## Point defects in crystals that contain zirconium compared by change in volume per atom and density of states near the Fermi level

This table holds change in volume per atom and density of states near the Fermi level for 12 point defects in crystals that contain zirconium. The values come from PBEsol calculations run in the unnamed plane-wave code.

```
crystal,crystal structure,defect,change in volume (%),DOS within 0.4 eV of the Fermi level (states/eV per atom)
ZrCo2Si2,I4/mmm,"V-doped, cell of 25 atoms",-1.472,0.607
ZrHf3,Pmm2,25% Nb,-1.327,1.018
Zr2Rh,I4/mcm,"Ni-doped, cell of 24 atoms",-1.012,1.223
Zr2HfTiSi4,Pm,"Mo-doped, cell of 32 atoms",-0.490,0.367
ZrMo2,I4_1/amd,"Nb-doped, −0.8% biaxial strain in the (001) plane, cell of 24 atoms",-0.472,0.633
Zr5TaGe4,P4/m,"Si-doped, cell of 30 atoms",-0.311,0.620
ZrVN2,P-3m1,"Ta-doped, −4.5% biaxial strain in the (0001) plane, cell of 36 atoms",-0.255,0.518
Zr3Hf2NbN6,P3m1,"Ta-doped, cell of 48 atoms",-0.024,0.282
ZrTiSiGe,Pm,12.5% Al,0.658,0.415
Zr5Ge3,P6_3/mcm,"Sb-doped, cell of 32 atoms",1.134,0.565
ZrHf5CN5,Cm,"P-doped, cell of 48 atoms",1.796,0.298
Zr2CN,R-3m,"Cl-doped, cell of 32 atoms",2.130,0.276
```

No crystal here exceeds the change in volume per atom of Cl-doped Zr2CN, which is 2.130 %, and none falls below that of V-doped ZrCo2Si2, which is -1.472 %. The change in volume per atom and the density of states near the Fermi level tend to move in opposite directions: a larger change in volume per atom usually comes with a lower density of states near the Fermi level. The tendency does not hold for Sb-doped Zr5Ge3 and Mo-doped Zr2HfTiSi4. The change in volume per atom of Sb-doped Zr5Ge3 is larger, at 1.134 % against -0.490 %, but its density of states near the Fermi level is higher: 0.565 states/eV per atom against 0.367 states/eV per atom. A mean change in volume per atom of 0.912 % holds for the 4 crystals that contain nitrogen, compared with -0.411 % for the others.